Maximum gap near the Fermi level and defect formation energy of point defects in crystals that contain aluminium

Here we have calculated the maximum gap near the Fermi level and defect formation energy for 7 point defects in crystals that contain aluminium, using LDA as the method and GPAW 26.7.0 as the program, and collected the results in a table.

```
crystal   crystal structure                                      defect  max. gap near the Fermi level (eV)  defect formation energy (eV)
AlInS3             P6_3/mmc                Al vacancy, cell of 29 atoms                                1.15                           4.7
AlIn6P7               I-4m2  In vacancy (site 2 of 3), cell of 27 atoms                                0.66                           4.4
Al2InP3               I-4m2           In interstitial, cell of 31 atoms                                0.85                           4.1
GaAlAs2                  Cm  As vacancy (site 1 of 4), cell of 35 atoms                                0.28                           3.5
AlGa4As5                 Cm  As vacancy (site 5 of 5), cell of 29 atoms                                0.46                           3.5
GaAlSb2                 R3m         Sb-on-Ga antisite, cell of 28 atoms                                0.35                           1.6
InAlN2                I-42d            O interstitial, cell of 33 atoms                                1.16                           0.6
```

The maximum gap near the Fermi level and the defect formation energy do not seem to follow each other in any clear way for the crystals listed. All defects here are neutral, and their energies refer to atoms exchanged with the pure elements.